Films with (110) faces: work function and density of states near the Fermi level

We run VASP with PBE on 11 films with (110) faces and report their calculated work function and density of states near the Fermi level in the table. We take the crystal structures as relaxed with LDA and do not relax them again.

| crystal | crystal structure | film | work function (eV) | DOS within 0.2 eV of the Fermi level (states/eV per atom) |
|---|---|---|---|---|
| AlCo(110) | CsCl type | 3.9 Å | 4.7 | 1.44 |
| Ti2Ag(110) | I4/mmm | 16.1 Å | 3.8 | 1.19 |
| AlRu(110) | CsCl type | 10.5 Å | 4.7 | 0.91 |
| NbAlRu2(110) | P4/mmm | 4.3 Å | 4.5 | 0.91 |
| MnCo2Si(110) | Heusler | 7.8 Å | 4.8 | 0.67 |
| Mg3Cu2O5(110) | – | 8 Å, Cu at the surface | 5.5 | 0.48 |
| NbAs2(110) | C2/m | 9.3 Å | 4.9 | 0.44 |
| HfN(110) | rock salt | 9.5 Å | 3.4 | 0.44 |
| Au(110) | fcc | 5.7 Å | 5.0 | 0.35 |
| HfC(110) | rock salt | 6.5 Å | 3.3 | 0.25 |
| LiInO(110) | P4/mmm | 6.2 Å | 3.8 | 0.18 |

Sorting by the density of states near the Fermi level leaves the work function without any clear pattern. At 5.5 eV, the work function of Mg3Cu2O5(110) exceeds that of every other crystal here, and at 3.3 eV, the work function of HfC(110) falls below all the rest.